VASP calculations with PBE give the effective hole mass and mean nearest-neighbour distance of the 9 crystals that contain hafnium listed here. The mean atomic mass is not a calculated result but follows from the formula.

| crystal | mean atomic mass (u) | hole mass (mₑ) | mean nearest-neighbour distance (Å) |
|---|---|---|---|
| Zr2HfTiSi4O16 (C2) | 32.38 | 1.53 | 1.739 |
| HfSi2GeO8 (R3m) | 36.27 | 1.79 | 1.657 |
| HfSi2SnO8 (Cmmm) | 40.11 | 1.59 | 1.857 |
| Y2Sc2ZrHfO10 (Cm) | 43.59 | 1.77 | 2.094 |
| Hf2TiSiO8 (Cmm2) | 46.74 | 2.41 | 1.907 |
| HfGeO4 (Pnc2) | 52.52 | 1.65 | 1.894 |
| Hf2SiSnO8 (P-1) | 52.65 | 2.07 | 1.924 |
| Hf2SiSnO8 (Imm2) | 52.65 | 1.98 | 1.930 |
| CaZrHfPbO6 (R3m) | 61.30 | 1.68 | 2.113 |

CaZrHfPbO6 has the largest mean nearest-neighbour distance (2.113 Å), HfSi2GeO8 the smallest (1.657 Å). Crystals with a larger mean nearest-neighbour distance mostly have a higher mean atomic mass as well. One departure: Y2Sc2ZrHfO10 exceeds HfGeO4 in mean nearest-neighbour distance (2.094 Å against 1.894 Å), while its mean atomic mass of 43.59 u is lower than the 52.52 u of HfGeO4.